### Crystals of space group C2/m that contain oxygen: minimum direct gaps

The following table gives calculated minimum direct gaps for 9 crystals of space group C2/m that contain oxygen. The calculations used PBEsol0 and were carried out with VASP 6.6.1. Structural relaxation was carried out separately, with PBEsol, before the properties were computed. The column of mean atomic mass is computed from composition, not from the calculations. Not every crystal listed here has necessarily been made, and calculations of this kind cannot establish whether it can be. Some are known only on paper.

```
crystal     minimum direct gap (eV)  mean atomic mass (u)
Ba2LaNbO6                       5.4                  60.2
HfO2                            7.6                  70.2
Rb2MoO4                         6.8                  47.3
La3AgAu2O6                      4.6                  84.5
NaLa3Au2O6                      4.8                  77.5
LiCuO2                          3.5                  25.6
ZrO2                            7.1                  41.1
TiO2                            5.3                  26.6
Ba2LaTaO6                       5.9                  69.1
```

The values of the minimum direct gap and of the mean atomic mass appear unrelated across these crystals. Although their minimum direct gap is almost equal, 5.4 eV for Ba2LaNbO6 and 5.3 eV for TiO2, the mean atomic mass differs markedly: 60.2 u against 26.6 u.